Below are Young's modulus, longitudinal speed of sound, maximum zone-centre phonon frequency without LO shift and volume per atom of 15 crystals of space group C2/m, calculated with MEAM using LAMMPS.

| crystal | Young's modulus (GPa) | longitudinal speed of sound (km/s) | max. phonon at Γ, no LO shift (cm⁻¹) | volume per atom (Å³) |
|---|---|---|---|---|
| MnFe2Co | 182.7 | 5.8 | 301 | 11.68 |
| Ni3Cu4 | 178.2 | 5.3 | 270 | 11.41 |
| FeNi4 | 209.4 | 5.8 | 294 | 11.19 |
| MnFeNi2 | 173.8 | 5.6 | 261 | 11.56 |
| Co3Pd2 | 330.1 | 6.6 | 309 | 12.63 |
| Fe5Co2 | 214.5 | 6.1 | 293 | 11.54 |
| CoCu2 | 160.3 | 5.4 | 234 | 11.71 |
| Ni4Pd | 202.7 | 5.5 | 269 | 11.83 |
| Fe2Co4Ni | 189.7 | 5.9 | 371 | 11.33 |
| FeCo2Ni2 | 212.4 | 6.0 | 316 | 11.22 |
| NiCu6 | 150.7 | 5.0 | 247 | 11.66 |
| CoNi4 | 241.1 | 6.0 | 312 | 10.97 |
| Co3Ni2 | 227.1 | 6.0 | 307 | 11.04 |
| MnCo3 | 191.9 | 5.7 | 261 | 11.21 |
| Cu6Pt | 129.8 | 4.4 | 210 | 12.36 |

Young's modulus ranges from 129.8 GPa for Cu6Pt up to 330.1 GPa for Co3Pd2. Crystals with a higher longitudinal speed of sound mostly have a higher Young's modulus as well.

The trend does not hold for MnFe2Co and Ni4Pd. Although the longitudinal speed of sound of MnFe2Co is higher (5.8 km/s versus 5.5 km/s), its Young's modulus is lower (182.7 GPa versus 202.7 GPa). Averaged over the 4 crystals that contain copper, the Young's modulus is 154.8 GPa. The remaining crystals average 215.9 GPa.